### Results for elemental crystals: density and volume per atom

The table lists density and volume per atom for 9 elemental crystals. All values were calculated with PBE in VASP.

```
crystal       density (g/cm³)  volume per atom (Å³)
Gd (diamond)             6.12                 42.69
Ga (C2/c)                6.02                 19.24
Ge (Pccn)                5.39                 22.39
Ti (I4_1md)              4.51                 17.62
Br (Ia-3d)               3.78                 35.08
C (P4_322)               3.37                  5.92
B (P6_522)               2.25                  7.97
Al (Ia-3d)               1.89                 23.65
Cs (R-3m)                1.89                116.96
```

No clear link between the density and the volume per atom is seen here. The relation used here is simple. Density is the mean atomic mass in u divided by the volume per atom in Å³, times 1.6605 for g/cm³.